Calculated band gap and effective electron mass of crystals that contain aluminium

Table entries give the band gap and effective electron mass for 11 crystals that contain aluminium. These values come from r2SCAN+rVV10 calculations carried out in VASP. Before these calculations, all structures were relaxed with PBEsol. Unlike the other columns, the mean atomic mass comes from the formula alone.

| crystal | structure | mean atomic mass (u) | band gap (eV) | electron mass (mₑ) |
|---|---|---|---|---|
| ZnAl2GeO6 | I4/m | 28.8 | 1.5 | 0.298 |
| Sc2AlGa2N5 | R3m | 32.6 | 1.1 | 0.406 |
| YAl2GaN4 | Cm | 33.6 | 2.6 | 0.256 |
| Al2Ga2InN5 | Cm | 37.8 | 2.1 | 0.211 |
| AlInP2 | P3m1 | 50.9 | 1.8 | 0.356 |
| Al4Sb2AsP | Cm | 57.2 | 1.1 | 0.336 |
| AlIn4P5 | R3m | 64.1 | 1.4 | 0.107 |
| AlIn2AsP2 | P3m1 | 65.6 | 1.5 | 0.105 |
| AlGa5As6 | P3m1 | 68.8 | 1.0 | 0.077 |
| AlIn3SbAs3 | Pmm2 | 89.7 | 0.4 | 0.036 |
| AlGa5Sb6 | P3m1 | 92.2 | 0.4 | 0.072 |

The effective electron mass ranges from 0.036 mₑ for AlIn3SbAs3 to 0.406 mₑ for Sc2AlGa2N5. A larger effective electron mass usually goes together with a lower mean atomic mass in this table. The tendency does not hold for AlInP2 and ZnAl2GeO6. Of the two, AlInP2 has the larger effective electron mass, at 0.356 mₑ compared with 0.298 mₑ. Its mean atomic mass, however, is higher: 50.9 u compared with 28.8 u. The tendency is broken once more by Al4Sb2AsP in comparison with YAl2GaN4. Of the two, Al4Sb2AsP shows the larger effective electron mass, 0.336 mₑ as opposed to 0.256 mₑ. Its mean atomic mass of 57.2 u is higher than that of YAl2GaN4, which is 33.6 u. A mean effective electron mass of 0.291 mₑ is found for the 3 crystals that contain nitrogen. The rest of the table gives a mean of 0.173 mₑ.